In the table, 9 crystals that contain phosphorus appear with their density, formation energy and band gap. Each value was calculated with LDA in CP2K 2026.2.

| crystal | structure | density (g/cm³) | formation energy (eV/atom) | band gap (eV) |
|---|---|---|---|---|
| CoNiAsP | Pmm2 | 7.5 | -0.401 | 0.0 |
| Zn2HgAsP | P4mm | 7.2 | 0.116 | 0.0 |
| GaIn3Sb2AsP | Pm | 5.6 | -0.149 | 0.0 |
| Ga2In2Sb3P | Amm2 | 5.6 | -0.113 | 0.0 |
| CuPSe | Pnma | 5.1 | -0.144 | 0.0 |
| Al2Ga2Sb3P | Amm2 | 4.7 | -0.206 | 0.0 |
| B3PN2 | Imm2 | 3.4 | -0.808 | 0.6 |
| GaAlP2 | Pmn2_1 | 3.3 | -0.531 | 1.4 |
| Al8SbP7 | R3m | 2.8 | -0.549 | 0.0 |

Of all entries, Zn2HgAsP had the highest formation energy (0.116 eV/atom) and B3PN2 the lowest formation energy (-0.808 eV/atom). Crystals with a higher formation energy mostly had a higher density as well, though the tendency was not strict. This did not hold for CuPSe and CoNiAsP. Although the formation energy was higher for CuPSe (-0.144 eV/atom) than for CoNiAsP (-0.401 eV/atom), the density of CuPSe (5.1 g/cm³) was lower than that of CoNiAsP (7.5 g/cm³).

Band gaps from LDA are usually underestimated compared with measurements.